The table below gathers 16 crystals of two elements and gives their volume per atom, elastic constant C44 and shear modulus, all calculated with PBE+D3(BJ) in GPAW 26.7.0.

```
crystal	volume per atom (Å³)	C44 (GPa)	shear modulus (GPa)
CdI2 (R-3m)	35.606	5.96	9.23
HgTe (zinc blende)	35.027	18.86	12.53
MgI2 (R-3m)	33.629	5.62	10.52
BiTe (P-3m1)	33.496	38.78	24.76
CdBr2 (R-3m)	28.996	5.51	9.37
ZrTe2 (CdI2 type)	28.116	25.45	26.18
CuI (wurtzite)	27.031	11.26	13.77
MnCl2 (P4_2/nmc)	25.587	8.92	6.44
Bi2S3 (R-3m)	25.402	23.93	24.09
CdCl2 (R-3m)	24.854	6.22	10.39
GaAs (zinc blende)	23.169	53.14	41.39
SnS2 (CdI2 type)	22.428	11.49	23.55
TaSe2 (CdI2 type)	20.981	23.13	37.17
TiS2 (Fd-3m)	18.461	42.59	33.81
NbS2 (CdI2 type)	18.216	24.69	41.98
TiS2 (CdI2 type)	17.931	22.12	36.67
```

Broadly speaking, a higher elastic constant C44 goes hand in hand with a higher shear modulus in this table. The trend does not always hold. BiTe has a higher elastic constant C44 than TaSe2 (38.78 GPa against 23.13 GPa), yet its shear modulus is lower: 24.76 GPa compared with 37.17 GPa.

A mean shear modulus of 9.66 GPa for the 3 crystals that contain cadmium stands against 25.60 GPa for all the others. Of all the crystals listed, NbS2 has the highest shear modulus, namely 41.98 GPa, and MnCl2 the lowest, namely 6.44 GPa.